Below are 9 crystals that contain oxygen with their volume per atom and formation energy. The values come from calculations with SevenNet-l3i5, run in SevenNet.

| crystal | structure | volume per atom (Å³) | formation energy (eV/atom) |
|---|---|---|---|
| YAuSO | P3m1 | 23.521 | -1.3431 |
| Sr2ZrHfO6 | P4/m | 14.190 | -3.3056 |
| LiZr2AlO6 | Pmm2 | 13.326 | -2.7633 |
| Na2SO4 | Fddd | 13.149 | -1.8196 |
| RbKIn2B2P4H2O18 | P1 | 12.812 | -2.1145 |
| ZrNb3O8 | Cmmm | 10.845 | -2.5021 |
| LiAlO2 | Cmmm | 10.778 | -2.6769 |
| Mg4SiSnO8 | F-43m | 10.738 | -2.4622 |
| Li4ZrTiO6 | C2 | 9.685 | -2.6578 |

YAuSO has the largest volume per atom in the table, 23.521 Å³. Li4ZrTiO6 has the smallest volume per atom, 9.685 Å³. The volume per atom and the formation energy show no clear relation here. LiZr2AlO6 and Na2SO4 nearly match in volume per atom, at 13.326 Å³ and 13.149 Å³. They differ clearly in formation energy, at -2.7633 eV/atom and -1.8196 eV/atom.